Calculated electron affinity and surface energy for films that contain lead

Calculated values only: electron affinity and surface energy of 10 films that contain lead, obtained with VASP at the r2SCAN level.

```json
[
  {"crystal": "Cd4PbS5(010)", "crystal structure": "C2/m", "film": "5.8 Å", "electron affinity (eV)": 4.67, "surface energy (J/m²)": 0.80},
  {"crystal": "ZnPbS2(11-20)", "crystal structure": "R3m", "film": "3.9 Å", "electron affinity (eV)": 3.15, "surface energy (J/m²)": 0.29},
  {"crystal": "PbF2(001)", "crystal structure": "Pnma", "film": "11.5 Å", "electron affinity (eV)": 1.71, "surface energy (J/m²)": 0.26},
  {"crystal": "SnPbTe2(110)", "crystal structure": "P4/mmm", "film": "9.5 Å", "electron affinity (eV)": 3.75, "surface energy (J/m²)": 0.25},
  {"crystal": "PbSnS2(010)", "crystal structure": "Amm2", "film": "4.1 Å", "electron affinity (eV)": 3.56, "surface energy (J/m²)": 0.21},
  {"crystal": "MgPbTeSe(11-20)", "crystal structure": "R3m", "film": "4.3 Å", "electron affinity (eV)": 3.12, "surface energy (J/m²)": 0.20},
  {"crystal": "CdPbSe2(10-10)", "crystal structure": "P6_3mc", "film": "11.0 Å", "electron affinity (eV)": 3.84, "surface energy (J/m²)": 0.19},
  {"crystal": "Pb3Se2S(010)", "crystal structure": "Immm", "film": "12.1 Å", "electron affinity (eV)": 3.15, "surface energy (J/m²)": 0.19},
  {"crystal": "TlPbI3(110)", "crystal structure": "Cmcm", "film": "13.1 Å", "electron affinity (eV)": 3.49, "surface energy (J/m²)": 0.18},
  {"crystal": "PbCl2(010)", "crystal structure": "Pnma", "film": "9.0 Å", "electron affinity (eV)": 3.37, "surface energy (J/m²)": 0.16}
]
```

Between PbF2(001) (1.71 eV) and Cd4PbS5(010) (4.67 eV) lies the whole spread of electron affinity in this table. Within this set, the surface energy cannot be read off from the electron affinity.